### Table of net spin moment per atom, formation energy and volume per atom for crystals of four elements

For 7 crystals of four elements I give here the net spin moment per atom, formation energy and volume per atom. The values come from my own calculations with PBEsol, run in VASP. Of the quantities listed, only the mean atomic mass is not a calculated value, because it is given by the formula.

```
crystal      structure  mean atomic mass (u)  net moment per atom (μB)  formation energy (eV/atom)  volume per atom (Å³)
CrMoBiSb3           Pm                 120.4                      0.52                        0.22                  23.1
Cd2Fe3Co3C2       P4mm                  59.3                      0.53                        0.08                  11.0
Mn2NiCuSb2       P-4m2                  79.3                      1.42                       -0.02                  17.2
MnCoC2O6           R-3                  23.4                      0.20                       -1.31                   9.5
MgTi4CdO8        F-43m                  32.6                      0.13                       -2.68                  11.3
Sr4MgTi3O10     I4/mmm                  37.7                      0.04                       -2.87                  12.8
Lu2TiNbO7           Cm                  54.8                      0.09                       -3.20                  14.6
```

Where one crystal has a larger net spin moment per atom than another, its formation energy is usually higher too. The formation energy of Mn2NiCuSb2 is lower than that of CrMoBiSb3 (-0.02 eV/atom against 0.22 eV/atom), even though Mn2NiCuSb2 has the larger net spin moment per atom (1.42 μB against 0.52 μB). Of the crystals listed, Mn2NiCuSb2 has the largest net spin moment per atom, 1.42 μB, and Sr4MgTi3O10 the smallest, 0.04 μB.